## Crystals of space group Pm compared by Young's modulus and minimum optical phonon frequency

The following table gathers the Young's modulus and minimum optical phonon frequency of 18 crystals of space group Pm. All values come from calculations with PET-OMat-S, carried out in UPET.

| crystal | Young's modulus (GPa) | min. optical phonon at Γ (cm⁻¹) |
|---|---|---|
| Ni3RuSi4 | 230.2 | 137.9 |
| ZrTi2CoSi4 | 172.5 | 126.6 |
| Co6Pd2Si7Ge | 197.4 | 111.6 |
| ZrHfNi2Si4 | 155.7 | 91.5 |
| Nb2InCoS2 | 146.2 | 88.6 |
| Zn3Ni3Ge2 | 88.4 | 86.3 |
| ZrIrMo2Si4 | 193.2 | 85.6 |
| Ni3PtGe4 | 126.4 | 79.1 |
| Ti3PtSi4 | 142.3 | 78.5 |
| GaIn5N6 | 156.6 | 73.4 |
| Pt2SiGe | 123.7 | 59.3 |
| Zn3Pt3Sn2 | 74.6 | 48.6 |
| Zn3Pd3GeSn | 52.9 | 45.8 |
| Sb2Te2Se | 18.7 | 37.8 |
| ZrPt4MoSi6 | 188.3 | 33.1 |
| Mg2BeCd2HgSe6 | 45.5 | 24.7 |
| Hf2TiVO8 | 65.1 | 21.8 |
| BaZn4Pb7S12 | 45.3 | 14.3 |

The Young's modulus ranges from 18.7 GPa for Sb2Te2Se up to 230.2 GPa for Ni3RuSi4. On the whole, crystals with a higher Young's modulus also tend to have a higher minimum optical phonon frequency, although the trend is not without exceptions. Looking closely, ZrPt4MoSi6 and Zn3Ni3Ge2 do not fit the pattern. The Young's modulus is 188.3 GPa for ZrPt4MoSi6 and 88.4 GPa for Zn3Ni3Ge2, while the minimum optical phonon frequency is 33.1 cm⁻¹ for ZrPt4MoSi6 and 86.3 cm⁻¹ for Zn3Ni3Ge2, so the minimum optical phonon frequency of ZrPt4MoSi6 is lower. Splitting the table into the 8 crystals that contain silicon and those that do not, we find mean values of the Young's modulus of 175.4 GPa and 82.0 GPa respectively.